Calculated mean nearest-neighbour distance, density of states near the Fermi level and Fermi velocity for crystals that contain palladium

The table lists the mean nearest-neighbour distance, density of states near the Fermi level and Fermi velocity of 8 crystals that contain palladium, calculated with PBEsol in Quantum ESPRESSO.

```
crystal            mean nearest-neighbour distance (Å)  DOS within 0.2 eV of the Fermi level (states/eV per atom)  mean Fermi velocity (×10⁵ m/s)
PdPtTe2 (Pmmm)                                   2.606                                                      0.181                           5.162
TiCdPd2 (P4/mmm)                                 2.705                                                      0.828                           3.223
PdSe (rock salt)                                 2.602                                                      0.566                           9.554
TiZnPd2 (Heusler)                                2.657                                                      0.769                           3.642
HfPd2 (I4/mmm)                                   2.769                                                      0.622                           4.302
La2ZnPd (P4/mmm)                                 3.149                                                      0.971                           3.806
Li2AlPd (F-43m)                                  2.613                                                      0.365                           8.567
TiPdSi2 (P4/mmm)                                 2.649                                                      0.467                           4.376
```

The mean nearest-neighbour distance ranges from 2.602 Å for PdSe to 3.149 Å for La2ZnPd. As a rule, a higher density of states near the Fermi level goes with a larger mean nearest-neighbour distance in this table. Compare PdSe and Li2AlPd: the density of states near the Fermi level is 0.566 states/eV per atom against 0.365 states/eV per atom, the mean nearest-neighbour distance 2.602 Å against 2.613 Å, so PdSe combines a higher density of states near the Fermi level with a mean nearest-neighbour distance that is smaller.